## The formation energy and electron–phonon coupling constant of crystals that contain aluminium

This table lists the formation energy and electron–phonon coupling constant of 8 crystals that contain aluminium. All values were calculated with PBEsol in the unnamed code.

```
crystal	structure	formation energy (eV/atom)	electron–phonon coupling λ
Ti3AlRu2	P4/mmm	-0.6015	0.50
Ti2Al2Cu2PdPt	P-4m2	-0.6418	0.45
Al3Ag	P-3m1	-0.0190	0.44
Hf2AlN	R-3m	-1.1032	0.37
TiAlWC	P6_3mc	-0.5233	0.32
Ti4AlSiN2	P-6m2	-1.3350	0.31
AlCu	Pmma	-0.1969	0.18
Al3NiRhRu	P4mm	-0.8249	0.16
```

Start with the extremes. Ti3AlRu2 has the largest electron–phonon coupling constant in the table, at 0.50. Al3NiRhRu has the smallest, at 0.16. Now compare electron–phonon coupling constant and formation energy. In this table there is no clear relation between them. Split the table in two. The 4 crystals that contain titanium have a mean electron–phonon coupling constant of 0.40. The others have a mean of 0.29.

Some of these crystals exist only on paper. Calculations like these do not settle whether they can be made.